Values: formation energy, maximum atomic spin moment and elastic constant C44 of 9 crystals that contain oxygen, obtained from PBEsol calculations run in the unnamed plane-wave code. The column of mean atomic mass is taken from the formula alone.

```
crystal                    formation energy (eV/atom)  max. spin moment of an atom (μB)  mean atomic mass (u)  C44 (GPa)
Gd2O3 (R-3c)                                   -3.493                              6.77                 72.50         56
La2MnNiO6 (R-3)                                -2.536                              2.65                 48.74         72
Ba2LaRuO6 (R-3)                                -2.456                              1.49                 61.06         33
La2CoCuO6 (R-3)                                -2.221                              0.85                 49.63         60
Sr2MnSnO6 (P-3m1)                              -2.179                              2.39                 44.49          8
Ba2GaOsO6 (Fm-3m)                              -2.081                              1.23                 63.06        104
TiBiO3 (cubic perovskite)                      -2.064                              0.00                 60.97         31
Sr2CuTeO6 (I4/m)                               -1.872                              0.60                 46.24         40
Ni3SO6 (R3)                                    -0.723                              1.56                 30.41         57
```

Of all entries, Ba2GaOsO6 has the highest elastic constant C44, at 104 GPa, while Sr2MnSnO6 has the lowest, at 8 GPa. The elastic constant C44 does not follow the mean atomic mass in any clear way here.

Not all of these crystals need be makeable: such calculations do not show this, and some exist only on paper.